This table holds maximum gap near the Fermi level and substitution energy for 11 lead-doped crystals. The calculations used PBEsol as implemented in VASP 6.6.1.

```
crystal	crystal structure	defect	max. gap near the Fermi level (eV)	substitution energy (eV)
Al3GaO6	Cm	Pb-doped, cell of 30 atoms	1.920	6.923
LiCl	R-3m	Pb-doped, +1% biaxial strain in the (111) plane, cell of 32 atoms	3.860	5.179
CaF2	fluorite	Pb-doped, cell of 48 atoms	5.963	5.034
Ba4Nb2O9	P6_3/m	Pb-doped, cell of 30 atoms	3.008	3.796
NaLiAg2Cl4	Pmm2	Pb-doped, cell of 32 atoms	1.583	3.024
Na3ClO	Pm-3m	Pb-doped, cell of 40 atoms	1.530	2.758
ScSbTe3	–	Pb-doped, sheet, cell of 20 atoms	0.559	2.712
AlP	zinc blende	Pb-doped, cell of 32 atoms	1.094	2.538
Ba2In2O5	Ima2	Pb-doped, cell of 36 atoms	0.575	1.920
SiGe	P-3m1	Pb-doped, cell of 32 atoms	0.261	1.323
Ag3AsS3	R3c	Pb-doped, cell of 28 atoms	0.753	-0.111
```

Pb-doped Al3GaO6 has the highest substitution energy, at 6.923 eV. Pb-doped Ag3AsS3 has the lowest substitution energy, at -0.111 eV. A higher substitution energy tends to go with a larger maximum gap near the Fermi level. Not all crystals follow this. Pb-doped Al3GaO6 has a higher substitution energy than Pb-doped CaF2, 6.923 eV against 5.034 eV. Its maximum gap near the Fermi level, 1.920 eV, is still smaller than the 5.963 eV of Pb-doped CaF2. The defects are neutral. Their energies are for atoms exchanged with the pure elements.